## Crystals of space group R-3m: elastic constant C33, longitudinal speed of sound and elastic constant C13

This memo covers 12 crystals of space group R-3m. For each, elastic constant C33, longitudinal speed of sound and elastic constant C13 were calculated with GFN1-xTB, using tblite.

```
crystal	C33 (GPa)	longitudinal speed of sound (km/s)	C13 (GPa)
AlP	135.69	6.54	35.8
SiSn4	85.32	3.57	43.0
BP	407.75	10.73	67.2
Al2AsP	120.33	5.93	68.6
In4AsP3	124.03	4.92	83.5
SiC	459.75	11.28	84.9
Si5PbN8	422.67	8.66	106.4
HfSi5N8	429.99	8.88	130.2
TiSi5N8	461.08	10.67	136.7
ZrSi5N8	440.72	9.94	139.1
SiC4	830.71	14.16	166.2
Ti4VC5	411.88	9.09	175.2
```

Crystals with a higher longitudinal speed of sound mostly have a higher elastic constant C33 as well. The trend fails for BP and HfSi5N8. Of the two, BP has the higher longitudinal speed of sound, at 10.73 km/s against 8.88 km/s. Yet its elastic constant C33 of 407.75 GPa is lower than the 429.99 GPa of HfSi5N8.